We calculated the volume per atom and formation energy of 7 crystals of space group Fd-3m that contain gold. The method was PBE, and the runs were done in VASP 6.6.1. The mean atomic mass is not a calculated result. It follows directly from the formula.

| crystal | mean atomic mass (u) | volume per atom (Å³) | formation energy (eV/atom) |
|---|---|---|---|
| Cr3Au3C | 108.4 | 14.6 | 0.77 |
| AuO2 | 76.3 | 16.7 | 0.28 |
| Fe2NiAu3 | 126.9 | 14.9 | 0.07 |
| Mn3AlAu2 | 97.6 | 16.8 | 0.03 |
| Ni7Au6Ge2 | 115.9 | 14.6 | 0.02 |
| AgAu | 152.4 | 17.8 | -0.04 |
| NaAu | 110.0 | 20.5 | -0.30 |

In the table, Cr3Au3C has the highest formation energy. That value is 0.77 eV/atom. At the other end sits NaAu, with -0.30 eV/atom. Put the formation energy next to the volume per atom. Where the formation energy is higher, the volume per atom is mostly smaller. Compare AuO2 with Ni7Au6Ge2. The formation energy is 0.28 eV/atom for AuO2 and 0.02 eV/atom for Ni7Au6Ge2. The volume per atom is 16.7 Å³ for AuO2 and 14.6 Å³ for Ni7Au6Ge2. So here the trend breaks, since the volume per atom of AuO2 is larger.